## Band gap, mean nearest-neighbour distance and density of states near the Fermi level across films with (100) faces that contain antimony

I ran PBE calculations in VASP 6.6.1 for 6 films with (100) faces that contain antimony. The table gives their band gap, mean nearest-neighbour distance and density of states near the Fermi level.

```
crystal        crystal structure                    film  band gap (eV)  mean nearest-neighbour distance (Å)  DOS within 0.2 eV of the Fermi level (states/eV per atom)
AlNi2Sb(100)              Pmn2_1                   7.7 Å           0.00                               2.4581                                                      0.477
LaPd2Sb2(100)             P4/nmm                   4.7 Å           0.00                               2.7514                                                      0.591
GaSb(100)                  I-4m2                   8.3 Å           0.00                               2.8471                                                      0.382
PdBiSb(100)                  P-1                   8.0 Å           0.00                               2.7343                                                      0.510
Ge2SnSb3(100)                  –  9 Å, Ge at the surface           0.00                               2.9969                                                      0.524
TiGaSb(100)                 Fdd2                   5.3 Å           0.00                               2.6345                                                      0.833
```

Mean nearest-neighbour distance and density of states near the Fermi level don't seem to be related here in any clear way. The mean nearest-neighbour distance of Ge2SnSb3(100) is the largest here, 2.9969 Å. The mean nearest-neighbour distance of AlNi2Sb(100) is the smallest, 2.4581 Å.